The table below lists the maximum atomic spin moment and gap between filled and empty levels of 7 nitrogen vacancies, as calculated with HSE06 in the unnamed plane-wave code. The structures used here were relaxed beforehand with PBEsol, a separate method from the one used for the properties.

| crystal | crystal structure | defect | max. spin moment of an atom (μB) | gap between filled and empty levels (eV) |
|---|---|---|---|---|
| YSc2In2N5 | C2/m | N vacancy (next to 3 In, 1 Sc and 2 Y), cell of 29 atoms | 0.06 | 0.1 |
| BN | wurtzite | N vacancy, cell of 35 atoms | 0.20 | 0.7 |
| AlGa3In2N6 | P3m1 | N vacancy (site 1 of 6), cell of 47 atoms | 0.03 | 0.0 |
| ZrHf2Si3N8 | P1 | N vacancy (site 1 of 8), cell of 27 atoms | 0.06 | 1.0 |
| Mg3ZnSi4N8 | P1 | N vacancy (site 2 of 8), cell of 31 atoms | 0.07 | 1.0 |
| TiSiN2O | Cc | N vacancy (next to 2 Si and 1 Ti), cell of 29 atoms | 0.35 | 1.3 |
| Ge3N4 | I-43d | N vacancy, cell of 27 atoms | 0.05 | 0.0 |

In general, a larger gap between filled and empty levels goes along with a larger maximum atomic spin moment in these crystals, with some exceptions. Not every pair fits the tendency. The gap between filled and empty levels of the N vacancy in ZrHf2Si3N8 (1.0 eV) is larger than that of the N vacancy in BN (0.7 eV), but the maximum atomic spin moment of the N vacancy in ZrHf2Si3N8, 0.06 μB, is smaller than the 0.20 μB found for the N vacancy in BN.